## Results for crystals with the Heusler structure: lattice parameter a and Young's modulus

This table contains lattice parameter a and Young's modulus of 12 crystals with the Heusler structure. The values come from SevenNet-0 calculations run in SevenNet 0.13.0.

| crystal | a (Å) | Young's modulus (GPa) |
|---|---|---|
| Fe2ReSi | 5.694 | 101.83 |
| LiCo2Si | 5.479 | 174.78 |
| Al2CoCu | 5.804 | 64.32 |
| Li2InCd | 6.689 | 24.71 |
| Mg2CdAu | 6.758 | 21.81 |
| ZnFeCo2 | 5.726 | 138.95 |
| VCr2Sn | 6.088 | 21.65 |
| GaFeCo2 | 5.723 | 150.93 |
| TiCo2Sn | 6.090 | 43.67 |
| InFeCo2 | 5.967 | 120.64 |
| VMn2Sn | 6.031 | 164.37 |
| LiGa2Co | 5.884 | 51.42 |

Lattice parameter a and Young's modulus tend to move in opposite directions here. Crystals with a larger lattice parameter a mostly show a lower Young's modulus. VMn2Sn and Fe2ReSi do not follow this tendency. VMn2Sn has the larger lattice parameter a (6.031 Å against 5.694 Å), but its Young's modulus is higher (164.37 GPa against 101.83 GPa). Likewise, Li2InCd has a larger lattice parameter a than VCr2Sn (6.689 Å against 6.088 Å) and yet a Young's modulus that is higher (24.71 GPa against 21.65 GPa). LiCo2Si has the highest Young's modulus, at 174.78 GPa. VCr2Sn has the lowest, at 21.65 GPa. Of the crystals listed, 4 contain iron. Their mean Young's modulus is 128.09 GPa, against 70.84 GPa for the others.